## Table of maximum gap near the Fermi level and substitution energy for point defects in crystals that contain germanium

Calculations with PBEsol in the unnamed code were carried out for 14 point defects in crystals that contain germanium, and the resulting maximum gap near the Fermi level and substitution energy are collected below.

| crystal | crystal structure | defect | max. gap near the Fermi level (eV) | substitution energy (eV) |
|---|---|---|---|---|
| Ge2SnO6 | C2/c | Bi-doped, cell of 36 atoms | 1.69 | 2.433 |
| Sr2GeS4 | P2_1/m | Ca-doped, cell of 28 atoms | 2.15 | 0.445 |
| CdGeP2 | I-42d | Cl-doped, cell of 32 atoms | 0.58 | 0.191 |
| GeO2 | P4_2/mnm | Pb-doped, cell of 24 atoms | 0.89 | 3.829 |
| BaGeB2O6 | R-3 | S-doped, cell of 40 atoms | 3.44 | 3.893 |
| ZnCu2GeS4 | I-42m | Cd-doped, cell of 40 atoms | 0.40 | 0.402 |
| Ag2GeS3 | Cmc2_1 | In-doped, cell of 36 atoms | 0.37 | 0.043 |
| Zr3GeO8 | Cmmm | Sb-doped, cell of 48 atoms | 1.72 | 6.660 |
| MgGeP2 | I-42d | Au-doped, cell of 40 atoms | 0.77 | 1.452 |
| SiGe | zinc blende | Sb-doped, cell of 54 atoms | 0.48 | 0.881 |
| MgCu2GeTe4 | I-42m | Cd-doped, cell of 32 atoms | 0.33 | -0.062 |
| Na2Ge3P3 | C2/m | Ca-doped, cell of 32 atoms | 0.88 | -0.466 |
| Ge3N4 | P6_3/m | Li-doped, cell of 42 atoms | 1.68 | 4.722 |
| MgZnGe2O6 | R3 | H-doped, cell of 40 atoms | 3.11 | 5.425 |

On the whole, the maximum gap near the Fermi level is larger where the substitution energy is higher, although the tendency is not strict. The tendency does not hold for Pb-doped GeO2 compared with Ca-doped Sr2GeS4. With substitution energy values of 3.829 eV and 0.445 eV, their maximum gaps near the Fermi level are 0.89 eV and 2.15 eV, so the maximum gap near the Fermi level of Pb-doped GeO2 is smaller. A mean substitution energy of 4.448 eV is obtained for the 5 crystals that contain oxygen, compared with 0.845 eV for the rest. Defect energies are given for neutral defects, with atoms exchanged with the pure elements.